Here we turn to 14 films with (001) faces. Their surface energy, mean nearest-neighbour distance and work function, as calculated with r2SCAN in VASP, are listed in the table that follows.

```
crystal        crystal structure    film  surface energy (J/m²)  mean nearest-neighbour distance (Å)  work function (eV)
OsSi(001)                  P2_13   7.2 Å                   2.77                                 2.39               4.896
CsO2(001)                 I4/mmm  10.7 Å                   0.14                                 1.88               4.373
LaBi(001)              rock salt  13.1 Å                   0.51                                 3.28               3.773
WP(001)                     Pnma   6.2 Å                   2.34                                 2.45               4.937
NiSi(001)                  P2_13   6.7 Å                   0.96                                 2.30               4.677
CoSi(001)                  P2_13  13.2 Å                   2.11                                 2.29               4.574
RhGe(001)                   Pnma  12.9 Å                   1.65                                 2.45               4.580
Pt(001)                      fcc   7.8 Å                   2.04                                 2.75               5.704
HfTa2Ge6(001)               C222  20.5 Å                   2.04                                 2.67               4.263
TaC(001)               rock salt  11.1 Å                   1.68                                 2.18               3.574
MgAlPt2(001)                P2_1  14.9 Å                   1.25                                 2.57               4.068
RuO2(001)                 rutile   6.2 Å                   1.97                                 1.86               4.570
PtO2(001)                   Pnnm   6.3 Å                   2.56                                 1.95               5.758
In3Ru(001)              P4_2/mnm   3.6 Å                   1.32                                 2.70               4.186
```

Comparing the work function with the mean nearest-neighbour distance, we find no clear pattern connecting the two for these crystals. In the table, LaBi(001) has the largest mean nearest-neighbour distance and RuO2(001) the smallest, with values of 3.28 Å and 1.86 Å respectively. Compare RhGe(001) with RuO2(001): their work function is almost the same, 4.580 eV against 4.570 eV, while their mean nearest-neighbour distance stands well apart, 2.45 Å against 1.86 Å.